### Sheets that contain zirconium: calculated mean nearest-neighbour distance and minimum direct gap

For 11 sheets that contain zirconium we calculated the mean nearest-neighbour distance and minimum direct gap with PBE+D3(BJ), using VASP. The results are collected in the table below.

```
crystal                      form  mean nearest-neighbour distance (Å)  minimum direct gap (eV)
ZrSe2                single layer                                2.692                     1.10
ZrHf2SeS5                2 layers                                2.550                     0.95
ZrS2           parallel, S over S                                2.559                     1.66
ZrTeSe                   3 layers                                2.752                     0.53
ZrTiSeS5                 2 layers                                2.338                     0.32
ZrHfSe2S2                3 layers                                2.583                     0.51
ZrPtSe2S2                4 layers                                2.479                     0.37
ZrHf4S10                 2 layers                                2.538                     1.11
ZrBrN      turned 180°, Br over N                                2.391                     2.04
ZrSeS        parallel, Se over Zr                                2.601                     1.15
ZrAsBr       parallel, As over Br                                2.691                     1.25
```

Of the crystals listed, ZrTeSe has the largest mean nearest-neighbour distance (2.752 Å) and ZrTiSeS5 has the smallest mean nearest-neighbour distance (2.338 Å). Comparing the minimum direct gap column with the mean nearest-neighbour distance column, we find no clear pattern between the two.